Collected here are the lattice parameter c and longitudinal speed of sound of 6 crystals of space group P-31m. None of the values is taken from experiment, since each was obtained in a PBEsol calculation with VASP.

```
crystal  c (Å)  longitudinal speed of sound (km/s)
NiAs2O6   4.39                               7.117
GaSiO3    6.07                               7.684
GeSb2O6   4.86                               5.541
Nb2PbO6   5.27                               5.022
In2MoO6   4.43                               6.976
BaSb2O6   5.75                               5.164
```

The longitudinal speed of sound of GaSiO3, 7.684 km/s, is the highest in the set, whereas that of Nb2PbO6, 5.022 km/s, is the lowest. The values of longitudinal speed of sound give no useful indication of the lattice parameter c within this set of crystals.